# Results for crystals of space group P-3: effective electron mass and minimum direct gap

This table holds effective electron mass and minimum direct gap for 7 crystals of space group P-3. The values come from PBE calculations run in VASP. The mean atomic mass is not a result of the calculations. It follows directly from the formula.

| crystal | electron mass (mₑ) | mean atomic mass (u) | minimum direct gap (eV) |
|---|---|---|---|
| BaLi2MgP2O8 | 0.487 | 26 | 5.750 |
| CaLi2MgP2O8 | 0.498 | 19 | 5.615 |
| Mg4As2O9 | 0.365 | 26 | 1.482 |
| HfTl2As2S6 | 1.114 | 84 | 1.924 |
| Tl2SnAs2S6 | 0.505 | 79 | 1.136 |
| K2Sr2Si2O7 | 0.514 | 32 | 3.216 |
| SrLi2MgP2O8 | 0.487 | 23 | 5.739 |

The largest effective electron mass in the table belongs to HfTl2As2S6, at 1.114 mₑ. At the other end is Mg4As2O9, with 0.365 mₑ. Crystals with a higher mean atomic mass mostly have a larger effective electron mass as well. An exception appears with Mg4As2O9 (mean atomic mass 26 u, effective electron mass 0.365 mₑ) and CaLi2MgP2O8 (mean atomic mass 19 u, effective electron mass 0.498 mₑ): the crystal with the higher mean atomic mass, Mg4As2O9, has the smaller effective electron mass.